For 9 crystals that contain oxygen, the table gives the longitudinal speed of sound, isotopically pure lattice thermal conductivity at 300 K, shear modulus and Poisson's ratio as calculated with PBEsol in the unnamed code.

| crystal | longitudinal speed of sound (km/s) | lattice thermal conductivity at 300 K, single isotopes (W/(m K)) | shear modulus (GPa) | Poisson's ratio |
|---|---|---|---|---|
| Si3GeO8 (C2/m) | 10.464 | 43 | 186.6 | 0.22 |
| GeSn3O8 (C2/m) | 6.947 | 23 | 96.1 | 0.29 |
| SnO2 (Pbcn) | 6.461 | 24 | 81.6 | 0.31 |
| MgGaInO4 (Imma) | 6.612 | 15 | 67.1 | 0.31 |
| Lu2Si2O7 (C2/m) | 6.221 | 9 | 66.0 | 0.31 |
| SbO2 (C2/c) | 5.155 | 9 | 63.2 | 0.22 |
| Mg2GaIn3O8 (R-3m) | 6.334 | 16 | 62.7 | 0.31 |
| HfTiO4 (Pmc2_1) | 4.233 | 3 | 24.1 | 0.28 |
| CdO (wurtzite) | 4.323 | 14 | 16.1 | 0.43 |

The isotopically pure lattice thermal conductivity at 300 K of Si3GeO8, 43 W/(m K), is the highest in the table, and that of HfTiO4, 3 W/(m K), is the lowest. As a tendency, crystals whose longitudinal speed of sound is higher also have a higher isotopically pure lattice thermal conductivity at 300 K. The tendency does not hold for Lu2Si2O7 and CdO: the longitudinal speed of sound of Lu2Si2O7 is higher (6.221 km/s against 4.323 km/s), but its isotopically pure lattice thermal conductivity at 300 K, 9 W/(m K), is lower than that of CdO, 14 W/(m K).